### Transverse speed of sound, elastic constant C13, elastic constant C44 and formation energy for a set of crystals that contain antimony

The following table collects calculated values of the transverse speed of sound, elastic constant C13, elastic constant C44 and formation energy for 8 crystals that contain antimony. Each value was obtained with LDA, as implemented in CP2K 2026.2.

```
crystal,transverse speed of sound (km/s),C13 (GPa),C44 (GPa),formation energy (eV/atom)
CsHgSb (P6_3/mmc),1.463,10.51,12,-0.434
AlIn3Sb3P (R3m),2.222,29.80,22,-0.138
In4Sb3P (P-4m2),2.068,40.08,31,-0.108
In2SbP (P-4m2),2.206,44.09,34,-0.117
Ga3SbAs2 (P3m1),2.643,32.46,36,-0.241
Ga3SbP2 (P3m1),2.936,35.85,39,-0.263
Al2InSbP2 (I-4m2),3.059,52.89,48,-0.311
ScSbO4 (I4_1/amd),2.845,113.71,68,-2.252
```

The table shows a tendency for the elastic constant C44 to grow as the elastic constant C13 grows. The tendency does not hold for In4Sb3P and Ga3SbAs2: In4Sb3P has the higher elastic constant C13, 40.08 GPa against 32.46 GPa, but a lower elastic constant C44, 31 GPa against 36 GPa. The elastic constant C13 ranges from 10.51 GPa for CsHgSb to 113.71 GPa for ScSbO4.